So far, 12 point defects in crystals that contain antimony have been calculated with r2SCAN in the unnamed plane-wave code, and their maximum shift of a host atom and defect formation energy are listed in the table.

| crystal | crystal structure | defect | max. shift of a host atom (Å) | defect formation energy (eV) |
|---|---|---|---|---|
| FeNiSb | R3m | Fe vacancy, cell of 23 atoms | 0.087 | 0.0 |
| GeSnSb2Te5 | Cm | Sb vacancy (site 1 of 2), cell of 35 atoms | 0.390 | 0.9 |
| FeSbO4 | I-4m2 | Fe interstitial, cell of 37 atoms | 0.715 | 1.1 |
| ZrHf2Ni4Sb4 | I-42m | Ni vacancy, cell of 32 atoms | 0.149 | 1.3 |
| MgGeSbN | P3m1 | Ge interstitial, cell of 37 atoms | 3.737 | 1.4 |
| SrPtSb | P-6m2 | Sb-on-Pt antisite, +0.75% biaxial strain in the (0001) plane, cell of 24 atoms | 0.730 | 1.5 |
| RbGaSbH | P3m1 | Ga-on-Sb antisite, cell of 36 atoms | 0.134 | 1.6 |
| AlGaSbP | Cm | Sb vacancy, −1.5% biaxial strain in the (10-10) plane, cell of 35 atoms | 0.661 | 2.4 |
| Al2Ga2In3Sb7 | R3m | In vacancy (site 2 of 3), cell of 41 atoms | 0.473 | 2.4 |
| Ga2SbAs | P-4m2 | Ga vacancy, cell of 31 atoms | 0.467 | 2.6 |
| In2SbP | R3m | Sb interstitial, cell of 29 atoms | 1.924 | 2.7 |
| ScPd6Sb | P4/mmm | Sc vacancy, cell of 31 atoms | 0.041 | 4.3 |

At 4.3 eV, the defect formation energy of the Sc vacancy in ScPd6Sb is the highest in the set, while the Fe vacancy in FeNiSb comes lowest with 0.0 eV. Here, defect formation energy seems unrelated to maximum shift of a host atom. Defect energies are given for neutral defects, with atoms exchanged with the pure elements.